## Calculated mean nearest-neighbour distance, band gap, ionisation energy and electron affinity of films that contain sulfur

Below are 15 films that contain sulfur with their mean nearest-neighbour distance, band gap, ionisation energy and electron affinity, all computed with PBE using GPAW 26.7.0.

```
crystal           crystal structure                     film  mean nearest-neighbour distance (Å)  band gap (eV)  ionisation energy (eV)  electron affinity (eV)
CuAgS(010)                     Cmcm                   10.3 Å                                2.288            0.5                    4.81                    4.33
GaCuSeS(11-20)                 P3m1                    7.9 Å                                2.346            0.5                    5.03                    4.54
Ge4SnTe4S(010)                   Cm                    8.4 Å                                2.712            0.8                    4.81                    4.00
Ge5Te3SeS(010)                   Cm                    4.1 Å                                2.631            0.9                    4.86                    3.97
TiCu4S4(001)                  I-42m                   10.7 Å                                2.299            0.9                    5.57                    4.66
Pb2SeS(100)                    Pmmn                    8.6 Å                                2.775            1.3                    4.69                    3.43
AlCuS2(110)                   I-42d                    9.4 Å                                2.251            1.5                    5.55                    4.05
ZnCd2SeS2(11-20)               P3m1                    6.2 Å                                2.436            1.8                    5.84                    4.08
LiPS3(110)                     C2/m                   16.9 Å                                2.135            2.0                    6.43                    4.46
Zn4TeSeS2(010)                   Cm                    8.1 Å                                2.365            2.0                    5.72                    3.69
BaSrS2(001)                       –  12 Å, Ba at the surface                                3.030            2.2                    3.79                    1.59
Na2S(110)              antifluorite                    9.3 Å                                2.772            2.3                    4.56                    2.29
Zn3SO2(100)                    Imm2                    3.5 Å                                1.954            2.5                    6.22                    3.71
ZnS(11-20)                   P6_3mc                    7.7 Å                                2.292            2.6                    6.20                    3.63
Na2SO4(001)                    Fddd                   15.6 Å                                1.747            4.7                    6.97                    2.23
```

On the whole, the mean nearest-neighbour distance is smaller for crystals whose ionisation energy is higher. An exception: ZnCd2SeS2(11-20) has a higher ionisation energy than CuAgS(010) (5.84 eV against 4.81 eV), yet its mean nearest-neighbour distance is larger (2.436 Å against 2.288 Å). Of all entries, BaSrS2(001) reaches the largest mean nearest-neighbour distance, 3.030 Å, while Na2SO4(001) has the smallest mean nearest-neighbour distance, 1.747 Å.